### Results for crystals that contain nickel: Debye temperature, density and longitudinal speed of sound

Here are the Debye temperature, density and longitudinal speed of sound of 11 crystals that contain nickel. None of these values is taken from experiment: each comes from my own PBEsol calculation in the unnamed code.

| crystal | elastic Debye temperature (K) | density (g/cm³) | longitudinal speed of sound (km/s) |
|---|---|---|---|
| Ti2Al9Ni2Cu2 (P3m1) | 517.9 | 4.2 | 6.9 |
| Al4CoNi3 (Im-3m) | 511.6 | 6.1 | 6.7 |
| Al4Ni3Cu (Cmmm) | 519.7 | 6.0 | 6.6 |
| FeCo8Ni3 (P-31m) | 525.8 | 9.3 | 6.4 |
| Al3NiCu2 (P-3m1) | 467.0 | 5.9 | 6.2 |
| Fe3Ni (Cu3Au type) | 512.2 | 8.9 | 5.9 |
| CdNi3N (Pm-3m) | 436.4 | 9.2 | 5.9 |
| Ni3Pd (P6_3/mmc) | 388.8 | 10.2 | 5.5 |
| NiPt3W (Cm) | 340.8 | 19.4 | 4.8 |
| Ni2SnBi (P-6m2) | 283.0 | 10.4 | 4.2 |
| MgNi5Te6 (P-31m) | 244.8 | 8.0 | 4.2 |

In most cases, the crystal with the higher longitudinal speed of sound also has the higher Debye temperature. One counterexample is Ti2Al9Ni2Cu2 compared with FeCo8Ni3. Its longitudinal speed of sound is higher (6.9 km/s versus 6.4 km/s), while its Debye temperature is lower (517.9 K versus 525.8 K). I average the longitudinal speed of sound separately: 6.6 km/s for the 4 crystals that contain aluminium, and 5.3 km/s for the rest.